**Computed volume per atom and density for a set of crystals that contain indium**

Below we give the volume per atom and density for 11 crystals that contain indium, as calculated with rev-vdW-DF2 in CP2K 2026.2.

```
crystal        structure  volume per atom (Å³)  density (g/cm³)
InCuTe2            P-4m2                 31.37              5.7
ScInPCl             P4mm                 26.62              3.5
AlGaIn4Bi4P2        C222                 32.95              6.1
TaInSe4            P-6m2                 24.32              7.0
InAuTeS       I2_12_12_1                 28.97              6.8
Nb6InSn             Pm-3                 18.85              8.7
InCu2Ag            F-43m                 16.05              9.0
In3Pd2             P-3m1                 20.58              9.0
AlGaIn2Te4          P3m1                 34.33              5.1
In3BN4              R-3m                 11.23              7.6
GaIn2N3             Imm2                 14.59              6.5
```

A higher density mostly goes with a smaller volume per atom in this set. The trend does not hold for AlGaIn4Bi4P2 and ScInPCl. Although the density of AlGaIn4Bi4P2 is higher (6.1 g/cm³ against 3.5 g/cm³), its volume per atom is larger (32.95 Å³ against 26.62 Å³). The mean atomic mass of AlGaIn4Bi4P2 is 121.15 u, compared with 56.55 u for ScInPCl. This heavier average mass outweighs the larger volume per atom of AlGaIn4Bi4P2 and makes it denser than ScInPCl, as density equals mean atomic mass over volume per atom. The largest volume per atom belongs to AlGaIn2Te4 (34.33 Å³) and the smallest volume per atom to In3BN4 (11.23 Å³).